### Computed values of surface energy and electron affinity for films with (11-20) faces

The following values of surface energy and electron affinity were computed for 9 films with (11-20) faces. All calculations were performed with PBE in Quantum ESPRESSO 7.5.

| crystal | crystal structure | film | surface energy (J/m²) | electron affinity (eV) |
|---|---|---|---|---|
| B2PN(11-20) | R3m | 8.7 Å | 0.392 | 4.6 |
| AlGaPN(11-20) | R3m | 7.1 Å | 0.500 | 4.4 |
| Y2ScAlN4(11-20) | R-3m | 4.9 Å | 2.264 | 2.8 |
| AlB3N4(11-20) | P3m1 | 5.4 Å | 0.017 | 3.0 |
| Al2PN(11-20) | R3m | 3.5 Å | 0.391 | 3.2 |
| GaAlN2(11-20) | R3m | 9.5 Å | 1.944 | 3.7 |
| SnPb2TeS2(11-20) | P3m1 | 4.3 Å | 0.140 | 3.3 |
| SnGeSiC(11-20) | P3m1 | 7.5 Å | 0.771 | 4.4 |
| Li3LaSeC(11-20) | P3m1 | 8.1 Å | 0.487 | 2.1 |

Of the crystals listed, B2PN(11-20) has the largest electron affinity (4.6 eV), while Li3LaSeC(11-20) has the smallest electron affinity (2.1 eV). When the surface energy is compared with the electron affinity, no consistent pattern is found for these crystals.

If B2PN(11-20) is compared with Al2PN(11-20), the values of surface energy, 0.392 J/m² and 0.391 J/m², are seen to be close, while those of electron affinity, 4.6 eV and 3.2 eV, are not. Averaged over the 3 crystals that contain phosphorus, the electron affinity comes to 4.1 eV, against 3.2 eV for the crystals that do not.